Here we look at 16 point defects in crystals that contain selenium. For each of them the table gives the outward shift of the neighbours and maximum shift of a host atom, calculated with PET-OMat-S in UPET.

```
crystal	crystal structure	defect	mean outward shift of neighbours (Å)	max. shift of a host atom (Å)
CaFeSeO	Pnma	Fe vacancy, cell of 31 atoms	0.26	0.48
SrMgSe2	R-3m	Se vacancy, −1.5% biaxial strain in the (0001) plane, cell of 27 atoms	-0.05	0.06
In5AgSe4S4	P-42m	S-on-Se antisite, cell of 28 atoms	-0.05	0.08
ZnSe	wurtzite	Zn-on-Se antisite, cell of 36 atoms	0.06	0.09
Cd8TeSe7	Cm	Cd vacancy (site 7 of 8), cell of 31 atoms	-0.10	0.21
Pt4SeS7	–	Se-on-S antisite (site 3 of 3), sheet, cell of 36 atoms	0.01	0.04
SnSe2	–	Sn-on-Se antisite, sheet, cell of 36 atoms	0.18	0.72
VAlSe4	I-4	V-on-Al antisite, +1.2% biaxial strain in the (001) plane, cell of 30 atoms	-0.06	0.08
AlInHgSe2S2	C2	In vacancy, cell of 34 atoms	-0.39	1.03
ZrSnSe4	Imma	Se vacancy (next to 2 Sn and 1 Zr), cell of 23 atoms	0.29	0.46
CdSnTeSe	R3m	Te vacancy, cell of 27 atoms	0.10	0.52
Mg2Zn3Te4Se	R3m	Te vacancy (site 4 of 4), cell of 29 atoms	-0.27	0.47
Ni4As3Se5	R3	As-on-Se antisite (site 3 of 3), cell of 24 atoms	-0.01	0.03
InSbSe3	–	Se-on-Sb antisite, sheet, cell of 20 atoms	-0.03	0.26
Zn3Cd2SeS4	R3m	S vacancy (next to 1 Cd and 3 Zn), cell of 29 atoms	0.00	0.79
Zn3Se2S	P3m1	S-on-Se antisite (site 1 of 2), cell of 24 atoms	-0.08	0.11
```

Of all the crystals listed, the Se vacancy in ZrSnSe4 has the largest outward shift of the neighbours, at 0.29 Å. The smallest outward shift of the neighbours belongs to the In vacancy in AlInHgSe2S2, at -0.39 Å. Knowing the maximum shift of a host atom of a crystal here tells us little about its outward shift of the neighbours. Among the crystals, 3 contain tin. Their mean outward shift of the neighbours is 0.19 Å, against -0.05 Å for the other crystals.